Results for crystals of space group P3m1: maximum zone-centre phonon frequency without LO shift and elastic constant C12

PET-OMat-S calculations in UPET give the maximum zone-centre phonon frequency without LO shift and elastic constant C12 shown below for 9 crystals of space group P3m1.

| crystal | max. phonon at Γ, no LO shift (cm⁻¹) | C12 (GPa) |
|---|---|---|
| CrW3N4 | 708 | 198.51 |
| TiTa4NbC6 | 665 | 172.45 |
| Ga2InAsN2 | 598 | 70.69 |
| Zr3HfNb2N6 | 523 | 159.47 |
| PdPt2Mo3Si3 | 342 | 187.97 |
| Al4Ir2Ru2Mo | 333 | 147.10 |
| MgZnSe2 | 280 | 37.78 |
| Mg3Zn2CdTe6 | 271 | 28.83 |
| Ni7Pd2Sn3 | 236 | 133.49 |

With 198.51 GPa, CrW3N4 tops the table in elastic constant C12. At the bottom is Mg3Zn2CdTe6, with 28.83 GPa. Where the maximum zone-centre phonon frequency without LO shift is higher, the elastic constant C12 is usually higher too. Compared with PdPt2Mo3Si3, Ga2InAsN2 has a higher maximum zone-centre phonon frequency without LO shift (598 cm⁻¹, 342 cm⁻¹) and still a lower elastic constant C12 (70.69 GPa, 187.97 GPa).